## Table of density and degree of spin polarisation near the Fermi level for crystals that contain aluminium

This table gives the density and degree of spin polarisation near the Fermi level of 10 crystals that contain aluminium as calculated with PBEsol in GPAW 26.7.0.

| crystal | structure | density (g/cm³) | degree of spin polarisation (%) |
|---|---|---|---|
| AlFe2Rh | P4/mmm | 8.128 | 42.49 |
| Mn3Al | Pm-3n | 7.125 | 17.41 |
| AlFeCo2 | Heusler | 7.422 | 56.58 |
| Al2Co | P-3m1 | 4.671 | 3.29 |
| CrAl2FeGe2 | P-4m2 | 5.823 | 27.05 |
| CeAlSi | I4_1md | 5.173 | 71.31 |
| AlCo | P-3m1 | 5.568 | 47.49 |
| MnAlFe2 | Heusler | 7.240 | 79.56 |
| AlCo | P6/mmm | 5.195 | 65.05 |
| NbMn2Al | Heusler | 7.291 | 93.08 |

No crystal here exceeds NbMn2Al in degree of spin polarisation near the Fermi level, which reaches 93.08 %, and none falls below Al2Co, which comes to 3.29 %. Between the degree of spin polarisation near the Fermi level and the density, no consistent trend can be seen here.